The table below gives the change in volume per atom and distance to the site's neighbours of 7 point defects in crystals that contain lanthanum, calculated with PBEsol in the unnamed plane-wave code.

```
crystal       crystal structure                      defect  change in volume (%)  mean distance to neighbours (Å)
Na2La2Si3O10             I4/mmm                       10% F                  1.34                           1.7878
LaVO4                  I4_1/amd                       25% W                  1.77                           1.7899
LaTiO3                     Pnma                     8.33% F                  1.60                           2.1485
LaCu7O12                   Im-3  Cd-doped, cell of 40 atoms                  3.11                           2.1533
LaAlO3                     R-3c                      25% Pb                 14.30                           2.2806
La3SnO3                    C2/m  Se-doped, cell of 28 atoms                  3.38                           2.8710
La4InTe3                 I4/mmm  Pb-doped, cell of 32 atoms                  0.20                           3.2195
```

The distance to the site's neighbours ranges from 1.7878 Å for Na2La2Si3O10 with 10% F to 3.2195 Å for Pb-doped La4InTe3. Knowing the distance to the site's neighbours of a crystal here says little about its change in volume per atom.